Calculated mean nearest-neighbour distance and band gap of films with (10-11) faces

Calculations with PBE in GPAW give the mean nearest-neighbour distance and band gap of 11 films with (10-11) faces, collected in the table.

| crystal | crystal structure | film | mean nearest-neighbour distance (Å) | band gap (eV) |
|---|---|---|---|---|
| In(10-11) | R-3m | 8.6 Å | 3.25 | 0.00 |
| Cu(10-11) | hcp | 3.9 Å | 2.52 | 0.00 |
| Te(10-11) | P3_121 | 12.6 Å | 2.86 | 0.00 |
| Bi(10-11) | R-3m | 15.1 Å | 3.11 | 0.00 |
| SrAg4As2(10-11) | R-3m | 11.8 Å | 2.71 | 0.00 |
| LaGa2(10-11) | P6/mmm | 5.7 Å | 2.80 | 0.00 |
| BaCd2As2(10-11) | P-3m1 | 7.1 Å | 2.81 | 0.67 |
| In2S3(10-11) | R-3c | 8.2 Å | 2.57 | 1.45 |
| TiO2(10-11) | P3_121 | 7.8 Å | 1.82 | 3.37 |
| Sc2O3(10-11) | R-3c | 8.9 Å | 2.00 | 3.54 |
| Al2O3(10-11) | R-3c | 6.0 Å | 1.83 | 4.78 |

Crystals with a larger band gap tend to have a smaller mean nearest-neighbour distance. BaCd2As2(10-11) departs from this trend: its band gap of 0.67 eV exceeds the 0.00 eV of Cu(10-11), yet its mean nearest-neighbour distance of 2.81 Å is larger than the 2.52 Å of Cu(10-11). In(10-11) has the largest mean nearest-neighbour distance in the table at 3.25 Å, while TiO2(10-11) has the smallest at 1.82 Å.